## Calculated formation energy, shear modulus and transverse speed of sound for crystals of space group P4/mmm

Here are 11 crystals of space group P4/mmm, each with its formation energy, shear modulus and transverse speed of sound. None of these numbers is measured. They come from PET-OMat-S+D3(BJ) calculations that I ran in UPET 0.3.1.

```
crystal,formation energy (eV/atom),shear modulus (GPa),transverse speed of sound (km/s)
YSc5N6,-2.06,151.27,5.70
RbKIBr,-1.86,6.41,1.41
YSc2AlN4,-1.75,143.04,5.51
Sc5InN6,-1.74,141.88,5.27
K2CuCl4,-1.58,8.86,1.93
Sc2AlGaN4,-1.34,155.11,5.62
Sc2AlInN4,-1.26,136.15,5.01
KAgBr2,-1.16,9.94,1.50
ScAl2InN4,-0.97,147.10,5.21
SrCaH4,-0.60,32.64,3.61
Al2GaInN4,-0.55,139.04,4.74
```

The transverse speeds of sound range from 1.41 km/s for RbKIBr up to 5.70 km/s for YSc5N6. I see a general tendency for the transverse speed of sound to be higher when the shear modulus is higher. It is a tendency, not a law. The tendency does not hold for Sc2AlGaN4 compared with YSc5N6. Although the shear modulus of Sc2AlGaN4 is higher (155.11 GPa against 151.27 GPa), its transverse speed of sound, 5.62 km/s, is lower than the 5.70 km/s of YSc5N6. If I separate the 3 crystals that contain potassium from the others, their mean transverse speed of sound comes to 1.61 km/s, compared with 5.08 km/s.